Data on elastic constant C12 and density for crystals of space group F-43m

Covered here: 11 crystals of space group F-43m, each with its elastic constant C12 and density as calculated by PET-OMat-S in UPET 0.3.1.

| crystal | C12 (GPa) | density (g/cm³) |
|---|---|---|
| LiLu4ScS8 | 49 | 5.023 |
| ZnFeCoSi | 153 | 7.167 |
| LaGdPd4 | 96 | 10.073 |
| GaMo4Te8 | 36 | 7.399 |
| GdScIr4 | 162 | 15.228 |
| Mg2InTl | 31 | 5.930 |
| Na2InTl | 15 | 5.565 |
| CuAgPdSn | 108 | 9.840 |
| LiMgHgPd | 69 | 8.071 |
| Fe2CoGe | 167 | 8.653 |
| Fe2CoPb | 100 | 11.078 |

Across the table, density mostly increases along with elastic constant C12, so a higher elastic constant C12 tends to mean a higher density. Consider ZnFeCoSi and LaGdPd4. Although the elastic constant C12 of ZnFeCoSi is higher (153 GPa against 96 GPa), its density is lower: 7.167 g/cm³ against 10.073 g/cm³. Of the entries, 3 contain iron. Their mean elastic constant C12 is 140 GPa, against 71 GPa for the remainder. At 167 GPa, the elastic constant C12 of Fe2CoGe is the highest listed. Na2InTl sits at the other end with 15 GPa.